Films that contain cobalt: mean nearest-neighbour distance and surface energy

We calculated mean nearest-neighbour distance and surface energy for 9 films that contain cobalt. The method was EAM. The program was LAMMPS 22 Jul 2025. The results are listed below.

```
crystal        crystal structure    film  mean nearest-neighbour distance (Å)  surface energy (J/m²)
CoCu2(001)                I4/mmm  22.0 Å                               2.5275                    1.5
AlFe2Co3(110)             P4/mmm   8.1 Å                               2.4450                    1.7
Fe3Co2Ni(010)               Cmmm   5.8 Å                               2.4307                    1.7
FeCo(010)                   Cmmm   6.1 Å                               2.4301                    1.8
Ta2CoMo(110)             Heusler   8.9 Å                               2.6613                    2.0
CoNiPdPt(110)               P4mm   3.8 Å                               2.5373                    2.2
FeCoNiPt(110)               Pmm2   8.4 Å                               2.4843                    2.2
FeCo2Pt(110)                Pmmm   6.3 Å                               2.4951                    2.2
AlCo(110)              CsCl type   7.9 Å                               2.4015                    2.8
```

The surface energy ranges from 1.5 J/m² for CoCu2(001) to 2.8 J/m² for AlCo(110). No clear trend links mean nearest-neighbour distance and surface energy in these data.